Below are PBE+U results for 10 crystals that contain europium. The calculations were run in VASP and give the net spin moment per atom and volume per atom of each crystal.

| crystal | structure | net moment per atom (μB) | volume per atom (Å³) |
|---|---|---|---|
| EuB4O7 | Pmn2_1 | 0.58 | 8.67 |
| Eu2GdVC7 | Cmcm | 1.79 | 14.07 |
| K2EuNb2O7 | I4/mmm | 0.00 | 15.01 |
| Eu7Cl2F12 | P-6 | 2.33 | 16.91 |
| EuRuGe2 | Pnma | 0.00 | 20.86 |
| EuCd3Co2 | Cmcm | 0.82 | 21.07 |
| Ba5Eu2Pd13 | P-3m1 | 0.71 | 22.53 |
| EuCdPd | Pnma | 2.38 | 24.79 |
| EuZnAs | P2_13 | 2.49 | 25.70 |
| Eu3Ga3Sn4 | I-43d | 0.00 | 27.26 |

The data give no sign of a systematic connection between net spin moment per atom and volume per atom.